Table of net spin moments per atom for crystals that contain potassium

The table lists the net spin moments per atom of 11 crystals that contain potassium, calculated with r2SCAN in VASP. Before these calculations, all structures were relaxed with PBE+U. Unlike the other columns, the mean atomic mass does not come from the calculations but from the formula.

| crystal | structure | net moment per atom (μB) | mean atomic mass (u) |
|---|---|---|---|
| K4MnAuO5 | Cmcm | 0.36 | 44.4 |
| KHf2CoF11 | C2/m | 0.20 | 44.3 |
| K2NiAgF6 | Fm-3m | 0.10 | 35.9 |
| CsK2Mn2F9 | P-62c | 0.57 | 35.1 |
| K3CoNi2F9 | P4/mmm | 0.07 | 31.0 |
| KZnCrF6 | Imma | 0.33 | 30.1 |
| KTiNiO4 | Pnma | 0.00 | 30.0 |
| KNa3Ni4F12 | Pm | 0.00 | 28.5 |
| K3V3O8 | P-3m1 | 0.00 | 28.4 |
| KCaVO4 | Cmcm | 0.00 | 27.7 |
| KMnBO3 | P6_3/mmc | 0.00 | 25.5 |

Where the net spin moment per atom is larger, the mean atomic mass is usually higher too. The trend does not hold for CsK2Mn2F9 compared with KHf2CoF11. With a net spin moment per atom of 0.57 μB against 0.20 μB, CsK2Mn2F9 still has the lower mean atomic mass, 35.1 u against 44.3 u. Crystals that contain manganese, 3 in total, average 0.31 μB in net spin moment per atom. The remaining crystals average 0.09 μB.

Some of the crystals exist only on paper. The calculations do not settle which can be made.